For 6 crystals that contain nitrogen we list here the density, band gap, volume per atom and effective electron mass, which were obtained from calculations with r2SCAN+rVV10, carried out in VASP.

```
crystal      structure  density (g/cm³)  band gap (eV)  volume per atom (Å³)  electron mass (mₑ)
YSc2InN4        I4/mmm             5.77          1.017                  12.6                0.35
ZrSi3GeSnN8         Pm             4.60          2.409                  12.3                0.40
YGaInN3           Imm2             7.12          1.119                  12.3                0.13
Ge3N4            I-43d             5.69          2.275                  11.4                0.21
ZnSiN2             R3m             4.84          1.132                  10.4                0.25
GaB2N3            Amm2             3.66          3.760                  10.1                0.56
```

A tendency can be seen between the two properties, in that a larger band gap usually comes with a lower density. A departure from this tendency is seen for YGaInN3 and YSc2InN4. Of the two, YGaInN3 has the larger band gap, 1.119 eV compared with 1.017 eV, whereas its density, 7.12 g/cm³, is higher than the 5.77 g/cm³ of YSc2InN4. YGaInN3 and ZnSiN2 have nearly the same band gap, 1.119 eV and 1.132 eV, but their densities differ clearly, at 7.12 g/cm³ and 4.84 g/cm³. The band gaps range from 1.017 eV for YSc2InN4 up to 3.760 eV for GaB2N3.

A calculation of this kind cannot decide whether a crystal can be made, and some of the crystals here exist only on paper.